Calculated mean nearest-neighbour distance, elastic constant C12 and shear modulus for crystals that contain yttrium

So what we're looking at is mean nearest-neighbour distance, elastic constant C12 and shear modulus for 12 crystals that contain yttrium, all calculated with SevenNet-l3i5 in SevenNet.

| crystal | structure | mean nearest-neighbour distance (Å) | C12 (GPa) | shear modulus (GPa) |
|---|---|---|---|---|
| Y3GaInN5 | R3m | 2.359 | 155 | 68 |
| Y2O3 | P-4m2 | 2.284 | 110 | 40 |
| LuY2ScO6 | R3 | 2.156 | 101 | 66 |
| Y3AlN4 | Pm-3m | 2.398 | 95 | 103 |
| Y2AlGaN4 | P3m1 | 2.014 | 86 | 36 |
| YTi3N | Pm-3m | 2.354 | 79 | 21 |
| YNiSb | half-Heusler | 2.754 | 67 | 35 |
| Y4PN3 | Pm-3m | 2.570 | 60 | 78 |
| CaYAsS | P4/mmm | 2.887 | 53 | 37 |
| YCu | CsCl type | 3.012 | 53 | 24 |
| Y4PSe3 | Pm-3m | 2.876 | 31 | 32 |
| YSb | rock salt | 3.107 | 19 | 29 |

If you sort by mean nearest-neighbour distance, the elastic constant C12 mostly goes down, so a larger mean nearest-neighbour distance tends to come with a lower elastic constant C12. If you compare Y3GaInN5 with Y2AlGaN4, it goes against the trend. Y3GaInN5 has the larger mean nearest-neighbour distance (2.359 Å against 2.014 Å), and still its elastic constant C12 (155 GPa) is higher than that of Y2AlGaN4 (86 GPa).